**Exercise on crystals that contain scandium: band gaps**

For this exercise we calculated the band gaps of 8 crystals that contain scandium with RPBE, using SIESTA 5.4.2, and collected the results in the table. Before the calculations, all structures were relaxed with a different method, PBEsol. No calculation is behind the mean atomic mass. The formula of each crystal determines it.

| crystal | structure | band gap (eV) | mean atomic mass (u) |
|---|---|---|---|
| ScAlN2 | P4/mmm | 0.7 | 24.99 |
| Sc3AlN4 | P2/c | 0.4 | 27.23 |
| ScGaN2 | P4/mmm | 0.0 | 35.67 |
| ScGaN2 | R-3m | 1.5 | 35.67 |
| ScInN2 | C2/m | 1.8 | 46.95 |
| LuScO3 | P-3m1 | 3.7 | 53.58 |
| CsSc2AsC | P4mm | 0.9 | 61.95 |
| LaScFe4 | F-43m | 0.0 | 67.87 |

Knowing the band gap of a crystal here tells us little about its mean atomic mass. Calculated with RPBE, band gaps are usually smaller than the measured ones.